What follows is a table of density of states near the Fermi level and work function for 8 films that contain arsenic, computed with PBEsol in CP2K 2026.2. Before these runs, all structures were relaxed with r2SCAN.

```
crystal,crystal structure,film,DOS within 0.2 eV of the Fermi level (states/eV per atom),work function (eV)
LiCoAs(001),P4/nmm,12.1 Å,0.826,2.93
NiAs(10-10),NiAs type,12.5 Å,0.596,4.89
NbAsP(100),C2/m,4.0 Å,0.572,4.36
SrCu2As2(100),I4/mmm,4.1 Å,0.447,3.48
GaNiPdAs(100),Pmn2_1,7.0 Å,0.506,4.65
La5As4P(010),Immm,12.2 Å,0.071,3.71
Ni2BiAs(11-20),P-6m2,7.6 Å,0.674,4.55
BaRu2As2(101),I4/mmm,11.8 Å,0.655,4.25
```

For these crystals, knowing the work function tells you little about the density of states near the Fermi level. Of all entries, LiCoAs(001) shows the highest density of states near the Fermi level, 0.826 states/eV per atom, and La5As4P(010) the lowest, 0.071 states/eV per atom.